Table of static permittivity, formation energy, bulk modulus and electronic permittivity for crystals that contain tantalum

For each of 9 crystals that contain tantalum, the static permittivity, formation energy, bulk modulus and electronic permittivity were calculated with PBE using VASP 6.6.1 and are given in the table below.

| crystal | structure | static relative permittivity | formation energy (eV/atom) | bulk modulus (GPa) | electronic relative permittivity |
|---|---|---|---|---|---|
| TaNbB2O8 | I-4m2 | 17 | −2.641 | 262.1 | 5.56 |
| Sc2TaNbO8 | P2 | 27 | −3.157 | 171.8 | 5.25 |
| Ca2ScTaO6 | Pmm2 | 64 | −3.087 | 105.7 | 4.41 |
| LaTi2TaO8 | I-4m2 | 25 | −2.987 | 169.2 | 5.27 |
| TaFeSb | half-Heusler | 37 | −0.292 | 175.9 | 21.43 |
| Cs2TaNbO6 | Pmm2 | 28 | −2.544 | 64.7 | 3.99 |
| TaNbP2O10 | P4mm | 12 | −2.545 | 103.6 | 3.99 |
| ScTaO4 | I-4m2 | 38 | −3.199 | 167.4 | 4.75 |
| RbTaO3 | P4mm | 168 | −2.581 | 86.6 | 5.04 |

- The extremes of bulk modulus are 262.1 GPa for TaNbB2O8 and 64.7 GPa for Cs2TaNbO6.
- Most crystals with a higher electronic permittivity also show a higher bulk modulus.
- The tendency does not hold for RbTaO3 and Ca2ScTaO6. Although RbTaO3 has the higher electronic permittivity, 5.04 against 4.41, its bulk modulus of 86.6 GPa is lower than the 105.7 GPa of Ca2ScTaO6.